**Mean nearest-neighbour distance, density of states near the Fermi level, work function and surface energy in a set of films that contain titanium**

The table lists 13 films that contain titanium with their mean nearest-neighbour distance, density of states near the Fermi level, work function and surface energy, calculated with PBEsol in Quantum ESPRESSO 7.5.

\begin{tabular}{lrrrrrr}
\hline
crystal & crystal structure & film & mean nearest-neighbour distance (Å) & DOS within 0.2 eV of the Fermi level (states/eV per atom) & work function (eV) & surface energy (J/m²) \\
\hline
TiNi4W(100) & C2/m & 7.7 Å & 2.49 & 1.077 & 5.001 & 2.91 \\
TiWAsP(010) & Imm2 & 9.9 Å & 2.44 & 0.507 & 4.581 & 2.37 \\
TiTaAl3Co(010) & Amm2 & 7.3 Å & 2.53 & 0.884 & 4.306 & 2.19 \\
TiIn(110) & P4/mmm & 6.3 Å & 2.90 & 1.448 & 4.186 & 1.44 \\
Ti9Se2(010) & Pbam & 15.3 Å & 2.63 & 1.288 & 3.926 & 1.59 \\
TiO(11-20) & WC type & 5.6 Å & 2.03 & 0.974 & 3.812 & 2.38 \\
Ti2O(10-10) & CdI2 type & 10.2 Å & 2.05 & 1.199 & 3.668 & 2.88 \\
TiNbC2(10-10) & R-3m & 3.6 Å & 2.05 & 0.385 & 3.654 & 3.14 \\
HfTiC(010) & Cmmm & 15.3 Å & 2.15 & 0.639 & 3.561 & 2.69 \\
HfTiN2(010) & C2/m & 4.6 Å & 2.11 & 0.624 & 3.422 & 3.09 \\
Ti2N(001) & rutile & 6.0 Å & 1.97 & 1.062 & 3.201 & 2.99 \\
Ti4NbN5(001) & Immm & 22.6 Å & 2.07 & 0.421 & 3.084 & 2.85 \\
ZrTi4N5(001) & Immm & 15.2 Å & 2.06 & 0.453 & 3.066 & 2.95 \\
\hline
\end{tabular}

Of all entries, TiNbC2(10-10) has the highest surface energy (3.14 J/m²) and TiIn(110) has the lowest (1.44 J/m²). The surface energy and the mean nearest-neighbour distance tend to move in opposite directions: a higher surface energy usually means a smaller mean nearest-neighbour distance. HfTiN2(010) and TiO(11-20) go against this tendency: HfTiN2(010) has the higher surface energy (3.09 J/m² against 2.38 J/m²), yet its mean nearest-neighbour distance, 2.11 Å, is larger than that of TiO(11-20), 2.03 Å.